### How crystals of space group Cmmm that contain oxygen compare in band gaps

None of the numbers below were measured. The band gaps of these 8 crystals of space group Cmmm that contain oxygen were calculated with RPBE in SIESTA. For the geometry, an earlier relaxation with PBE was used. One property here is not a result of the calculations at all: the mean atomic mass follows from the formula alone.

```
crystal,mean atomic mass (u),band gap (eV)
ZrTiO4,34,2.03
La2YAl3O9,39,3.32
TaNb3O8,49,0.00
VWO4,50,0.00
CrWO4,50,0.00
La2ScTaO7,56,2.74
La2YTaO7,60,3.29
La2LuTaO7,68,3.12
```

Whatever the band gap, the mean atomic mass seems to go its own way in this table. Averaged over the 4 crystals that contain lanthanum, the band gap is 3.12 eV. Averaged over all the others, it is 0.51 eV.

Measured band gaps are usually larger than those calculated with RPBE.